**Crystals that contain titanium: densities of states near the Fermi level**

The table lists the densities of states near the Fermi level of 7 crystals that contain titanium, calculated with AM05 in Elk. A relaxation with LDA precedes these calculations and supplies the structures. The mean atomic mass in the table follows from the formula rather than from the calculations.

```
crystal	mean atomic mass (u)	DOS within 0.2 eV of the Fermi level (states/eV per atom)
Ti2CN (R-3m)	30.4	0.313
TiN (rock salt)	30.9	0.389
TiVSi2 (Pmmm)	38.7	0.670
Ti3InN4 (Pm-3m)	39.3	0.442
Ti2CoCu (P2_1/m)	54.6	1.010
LaTiSi (I4_1md)	71.6	1.484
Ti2CuIr (P2_1/m)	87.9	0.891
```

The density of states near the Fermi level ranges from 0.313 states/eV per atom for Ti2CN to 1.484 states/eV per atom for LaTiSi. When we move to crystals whose density of states near the Fermi level is higher, the mean atomic mass mostly becomes higher too.

TiVSi2 runs against this tendency: its density of states near the Fermi level is higher than that of Ti3InN4 (0.670 states/eV per atom against 0.442 states/eV per atom), yet its mean atomic mass is lower (38.7 u against 39.3 u). On average, the density of states near the Fermi level is 0.381 states/eV per atom for the 3 crystals that contain nitrogen and 1.014 states/eV per atom for the rest.